The values in the table are computed ones: the defect formation energy, outward shift of the neighbours and maximum shift of a host atom of 16 germanium vacancies in crystals that contain germanium, from PBEsol runs in GPAW 26.7.0.

```
crystal  crystal structure                                                                  defect  defect formation energy (eV)  mean outward shift of neighbours (Å)  max. shift of a host atom (Å)
GeSnSe4                I-4   Ge vacancy, +0.8% biaxial strain in the (001) plane, cell of 29 atoms                           1.8                                −0.608                           0.89
Si7Ge5                P3m1                              Ge vacancy (site 4 of 5), cell of 35 atoms                           3.1                                −0.439                           0.67
Si2Ge3                R-3m                             Ge vacancy (next to 4 Si), cell of 29 atoms                           3.3                                −0.371                           0.66
Si4Ge                  R3m                              Ge vacancy (site 1 of 2), cell of 29 atoms                           3.4                                −0.388                           0.66
GeO2                P3_221                                            Ge vacancy, cell of 26 atoms                          11.9                                −0.225                           0.65
Si7Ge2C                 Cm                    Ge vacancy (next to 2 Ge and 2 Si), cell of 29 atoms                           1.6                                −0.368                           0.60
Si5Ge                 Imm2                                            Ge vacancy, cell of 29 atoms                           3.5                                −0.338                           0.56
Si4Ge3C                R3m                              Ge vacancy (site 2 of 3), cell of 31 atoms                           2.6                                −0.275                           0.45
Si2GeC                  Pm                              Ge vacancy (site 3 of 3), cell of 23 atoms                           1.0                                −0.253                           0.44
Si3Ge5                Pmm2                    Ge vacancy (next to 1 Ge and 3 Si), cell of 31 atoms                           3.4                                −0.294                           0.43
Si3Ge2                Imm2                             Ge vacancy (next to 4 Ge), cell of 29 atoms                           2.7                                −0.357                           0.41
SiGe              P6_3/mmc                                            Ge vacancy, cell of 31 atoms                           3.0                                −0.171                           0.40
Ge                P6_3/mmc                              Ge vacancy (site 2 of 2), cell of 31 atoms                           2.2                                −0.311                           0.33
Ge2PbC3               P3m1                              Ge vacancy (site 2 of 2), cell of 23 atoms                           3.9                                 0.088                           0.30
GeTe                   R3m  Ge vacancy, −1.5% biaxial strain in the (0001) plane, cell of 31 atoms                           0.5                                −0.010                           0.13
GeS                    R3m                                            Ge vacancy, cell of 31 atoms                           0.6                                 0.030                           0.11
```

A smaller outward shift of the neighbours is usually found in the crystals with a larger maximum shift of a host atom, although not in every case. An example that breaks the trend is the Ge vacancy in GeO2, which has a larger maximum shift of a host atom than the Ge vacancy in Si3Ge2 (0.65 Å and 0.41 Å) but an outward shift of the neighbours that is larger (−0.225 Å and −0.357 Å). The outward shift of the neighbours spans the range from −0.608 Å for the Ge vacancy in GeSnSe4 to 0.088 Å for the Ge vacancy in Ge2PbC3.